The table below lists volume per atom and band gap for 9 crystals of space group C2 that contain lead. All values were calculated with PBEsol in VASP.

| crystal | volume per atom (Å³) | band gap (eV) |
|---|---|---|
| Ge4SnPb5C2 | 26.280 | 0.000 |
| Si2GePbO8 | 15.168 | 1.969 |
| SiGePb | 26.517 | 0.000 |
| Zr2HfSi2PbO12 | 20.674 | 2.401 |
| Ta2Pb3O8 | 14.953 | 2.892 |
| K2Hg3Pb2S8 | 28.436 | 0.819 |
| Nb2Pb3O8 | 15.713 | 2.905 |
| CdPb2Te3 | 32.897 | 0.639 |
| V2Pb3O8 | 14.871 | 2.713 |

Crystals with a larger band gap mostly have a smaller volume per atom. It is a tendency, not a strict rule. K2Hg3Pb2S8 is one case that doesn't fit. Its band gap of 0.819 eV is larger than the 0.000 eV of Ge4SnPb5C2. Its volume per atom of 28.436 Å³ is larger than the 26.280 Å³ of Ge4SnPb5C2. Nb2Pb3O8 and V2Pb3O8 form a further exception. Nb2Pb3O8 has 2.905 eV for its band gap and V2Pb3O8 has 2.713 eV, so the band gap of Nb2Pb3O8 is larger. Even so, Nb2Pb3O8 has a volume per atom of 15.713 Å³, which is larger than the 14.871 Å³ of V2Pb3O8.